Data set: band gaps of crystals that contain zirconium

GPAW 26.7.0 was used with PBEsol to calculate the band gaps of the 14 crystals that contain zirconium tabulated below. Before these calculations, all geometries had been optimised using PBE. Please note that the mean atomic mass is fixed by the formula alone and is not one of the calculated quantities.

| crystal | structure | band gap (eV) | mean atomic mass (u) |
|---|---|---|---|
| ZrSi2O6 | C222 | 5.00 | 27.04 |
| ZrSiO4 | Fmmm | 4.15 | 30.55 |
| Ca2ZrTiO6 | I4/m | 2.84 | 31.52 |
| Zr2TiSiO8 | Cmmm | 1.59 | 32.20 |
| YZrB4 | Immm | 0.00 | 37.23 |
| ZrO2 | rutile | 3.48 | 41.07 |
| Zr3HfO8 | P-4m2 | 4.04 | 48.35 |
| BaZr2SnO6 | Pmm2 | 2.81 | 53.45 |
| NaLi2ZrCuSe4 | P-42m | 1.98 | 56.39 |
| ZrFePdSi2 | I-4m2 | 0.00 | 61.93 |
| BaZrS3 | P6_3/mmc | 0.00 | 64.95 |
| BaZrO2 | R3m | 0.00 | 65.14 |
| ZrHf2TaSi8 | C222 | 0.00 | 71.15 |
| ZrTe | WC type | 0.00 | 109.41 |

On the whole, mean atomic mass and band gap move in opposite directions: where the mean atomic mass is higher, the band gap tends to be smaller. The trend does not hold for NaLi2ZrCuSe4 and YZrB4. Although NaLi2ZrCuSe4 has the higher mean atomic mass of the two (56.39 u versus 37.23 u), its band gap of 1.98 eV is larger than that of YZrB4 (0.00 eV). Averaged over the 8 entries that contain oxygen, the band gap is 2.99 eV, compared with 0.33 eV for the rest.

PBEsol tends to give band gaps smaller than those measured.